## Calculated minimum direct gaps of crystals that contain gallium

This memo covers 13 crystals that contain gallium. Their minimum direct gaps were calculated with VASP using G0W0@PBE, and the results are tabulated below. Relaxed structures from PBEsol served as the starting point for these calculations. Mean atomic mass is included for reference. It is set by the formula and is not a calculated quantity.

```json
[
  {"crystal": "La2AlGaO6", "structure": "P4/mmm", "mean atomic mass (u)": 47.05, "minimum direct gap (eV)": 4.885},
  {"crystal": "ScAl2GaN4", "structure": "Pm", "mean atomic mass (u)": 28.08, "minimum direct gap (eV)": 4.604},
  {"crystal": "GaAlN2", "structure": "R-3m", "mean atomic mass (u)": 31.18, "minimum direct gap (eV)": 4.184},
  {"crystal": "AlGaIn2O6", "structure": "P-6m2", "mean atomic mass (u)": 42.23, "minimum direct gap (eV)": 3.736},
  {"crystal": "AlGaAg2O4", "structure": "P-3m1", "mean atomic mass (u)": 47.06, "minimum direct gap (eV)": 3.701},
  {"crystal": "AlGa2AsP2", "structure": "P3m1", "mean atomic mass (u)": 50.55, "minimum direct gap (eV)": 2.353},
  {"crystal": "GaAlP2", "structure": "Pmc2_1", "mean atomic mass (u)": 39.66, "minimum direct gap (eV)": 2.342},
  {"crystal": "Al2GaSbP2", "structure": "Cm", "mean atomic mass (u)": 51.23, "minimum direct gap (eV)": 1.453},
  {"crystal": "SrLiGaP2", "structure": "I-4m2", "mean atomic mass (u)": 45.25, "minimum direct gap (eV)": 1.414},
  {"crystal": "Al2Ga2SbAsP2", "structure": "Cm", "mean atomic mass (u)": 56.51, "minimum direct gap (eV)": 1.341},
  {"crystal": "Ga2Cu2SeS3", "structure": "C2", "mean atomic mass (u)": 55.21, "minimum direct gap (eV)": 1.069},
  {"crystal": "AlGaIn2As4", "structure": "Cm", "mean atomic mass (u)": 78.25, "minimum direct gap (eV)": 0.960},
  {"crystal": "Ga3InAs4", "structure": "P-43m", "mean atomic mass (u)": 77.96, "minimum direct gap (eV)": 0.867}
]
```

The minimum direct gap ranges from 0.867 eV for Ga3InAs4 to 4.885 eV for La2AlGaO6. Crystals whose minimum direct gap is larger mostly show a lower mean atomic mass. La2AlGaO6 and GaAlP2 are an exception: the minimum direct gap of La2AlGaO6 is larger (4.885 eV against 2.342 eV), but its mean atomic mass of 47.05 u is higher than that of GaAlP2 (39.66 u).